Elastic constant C11, bulk modulus, formation energy and Debye temperature of crystals that contain carbon

Listed below are 11 crystals that contain carbon with their elastic constant C11, bulk modulus, formation energy and Debye temperature, as calculated with SevenNet-0 in SevenNet.

| crystal | structure | C11 (GPa) | bulk modulus (GPa) | formation energy (eV/atom) | elastic Debye temperature (K) |
|---|---|---|---|---|---|
| TaVC2 | P4/mmm | 454.9 | 328 | −0.49 | 493 |
| Nb3VC4 | Pm-3m | 576.6 | 321 | −0.43 | 623 |
| TaNb5C3N3 | P-62m | 383.7 | 273 | −0.73 | 468 |
| TiC | rock salt | 553.8 | 272 | −0.93 | 874 |
| ZrTiC2 | P4/mmm | 459.0 | 251 | −0.79 | 763 |
| Hf3Mo3C2N4 | P-3m1 | 321.1 | 248 | −0.60 | 417 |
| Hf2TiC3 | P-3m1 | 440.9 | 247 | −0.93 | 542 |
| ZrC | rock salt | 517.3 | 243 | −0.86 | 676 |
| Ta3Cr2WC6 | P3 | 267.5 | 239 | 0.04 | 272 |
| Zr4Hf2B5C | P3m1 | 277.8 | 164 | −0.47 | 467 |
| HfNbMoC | P-6m2 | 232.7 | 164 | −0.27 | 272 |

For TaVC2 the elastic constant C11 came to 454.9 GPa and for ZrTiC2 to 459.0 GPa, almost the same, yet the Debye temperature was 493 K for TaVC2 and 763 K for ZrTiC2. Crystals with a higher elastic constant C11 tended to have a higher Debye temperature as well. Not every crystal followed this tendency. Nb3VC4, with an elastic constant C11 of 576.6 GPa, had a higher elastic constant C11 than ZrTiC2 (459.0 GPa), yet its Debye temperature of 623 K was lower than the 763 K of ZrTiC2. The 3 crystals that contain titanium had a mean Debye temperature of 726 K, the others a mean of 461 K.